Worked example: minimum direct gaps of crystals of space group P-6m2 that contain nitrogen

The minimum direct gaps of 7 crystals of space group P-6m2 that contain nitrogen were calculated with HSE06@PBE in GPAW, and the results are collected in the following table. We start from structures that had already been relaxed with PBEsol. Only the mean atomic mass does not stem from the calculations, since the formula already determines it.

| crystal | minimum direct gap (eV) | mean atomic mass (u) |
|---|---|---|
| Y5GaN6 | 1.94 | 50 |
| YNbSN2 | 1.44 | 48 |
| Y5AlN6 | 2.28 | 46 |
| InAlN2 | 2.40 | 42 |
| YAlN2 | 1.52 | 36 |
| GaAlN2 | 3.10 | 31 |
| AlBN2 | 3.68 | 16 |

There is a general tendency for the mean atomic mass to be lower in crystals whose minimum direct gap is larger, even if not every pair follows it. Y5AlN6 and YAlN2 go against this tendency. Y5AlN6 has the larger minimum direct gap (2.28 eV against 1.52 eV), yet its mean atomic mass is higher: 46 u against 36 u. The minimum direct gap ranges from 1.44 eV for YNbSN2 up to 3.68 eV for AlBN2. The 4 crystals that contain yttrium have a mean minimum direct gap of 1.79 eV, while the others average 3.06 eV.